### Point defects in crystals that contain niobium: density of states near the Fermi level and defect formation energy

Each of the 11 point defects in crystals that contain niobium in the table has its density of states near the Fermi level and defect formation energy listed, as calculated with PBEsol in GPAW.

```json
[
  {"crystal": "Nb3C2I", "crystal structure": "P-3m1", "defect": "C vacancy, cell of 23 atoms", "DOS within 0.4 eV of the Fermi level (states/eV per atom)": 0.44, "defect formation energy (eV)": 1.42},
  {"crystal": "TaNbMo2C2", "crystal structure": "P3m1", "defect": "B interstitial, cell of 25 atoms", "DOS within 0.4 eV of the Fermi level (states/eV per atom)": 0.41, "defect formation energy (eV)": 0.23},
  {"crystal": "Nb2W3", "crystal structure": "I4/mmm", "defect": "W vacancy (next to 8 W), cell of 24 atoms", "DOS within 0.4 eV of the Fermi level (states/eV per atom)": 0.74, "defect formation energy (eV)": 4.71},
  {"crystal": "Ti2TaNbAl12", "crystal structure": "Pmmm", "defect": "Ta-on-Ti antisite, cell of 32 atoms", "DOS within 0.4 eV of the Fermi level (states/eV per atom)": 0.28, "defect formation energy (eV)": 0.30},
  {"crystal": "TaNbC2", "crystal structure": "P4/mmm", "defect": "Ta-on-Nb antisite, cell of 32 atoms", "DOS within 0.4 eV of the Fermi level (states/eV per atom)": 0.33, "defect formation energy (eV)": -0.05},
  {"crystal": "TaNbN2", "crystal structure": "P-6m2", "defect": "Nb vacancy, cell of 35 atoms", "DOS within 0.4 eV of the Fermi level (states/eV per atom)": 0.22, "defect formation energy (eV)": 3.94},
  {"crystal": "TaNbN", "crystal structure": "P3m1", "defect": "Nb-on-Ta antisite, cell of 27 atoms", "DOS within 0.4 eV of the Fermi level (states/eV per atom)": 0.43, "defect formation energy (eV)": -0.05},
  {"crystal": "Ta2NbN3", "crystal structure": "Amm2", "defect": "Ta-on-Nb antisite, cell of 30 atoms", "DOS within 0.4 eV of the Fermi level (states/eV per atom)": 0.11, "defect formation energy (eV)": 0.06},
  {"crystal": "NbSi2", "crystal structure": "P6_222", "defect": "Nb vacancy, cell of 26 atoms", "DOS within 0.4 eV of the Fermi level (states/eV per atom)": 0.32, "defect formation energy (eV)": 4.09},
  {"crystal": "ZrNb2", "crystal structure": "cubic Laves", "defect": "Nb vacancy, cell of 23 atoms", "DOS within 0.4 eV of the Fermi level (states/eV per atom)": 1.28, "defect formation energy (eV)": 1.53},
  {"crystal": "TaNbAl6", "crystal structure": "Cmmm", "defect": "Al vacancy (site 1 of 3), −0.75% biaxial strain in the (010) plane, cell of 31 atoms", "DOS within 0.4 eV of the Fermi level (states/eV per atom)": 0.29, "defect formation energy (eV)": 2.20}
]
```

The density of states near the Fermi level ranges from 0.11 states/eV per atom for the Ta-on-Nb antisite in Ta2NbN3 up to 1.28 states/eV per atom for the Nb vacancy in ZrNb2. We see no clear relation between the defect formation energy and the density of states near the Fermi level here. The 7 crystals that contain tantalum have a mean density of states near the Fermi level of 0.30 states/eV per atom. The others average 0.70 states/eV per atom.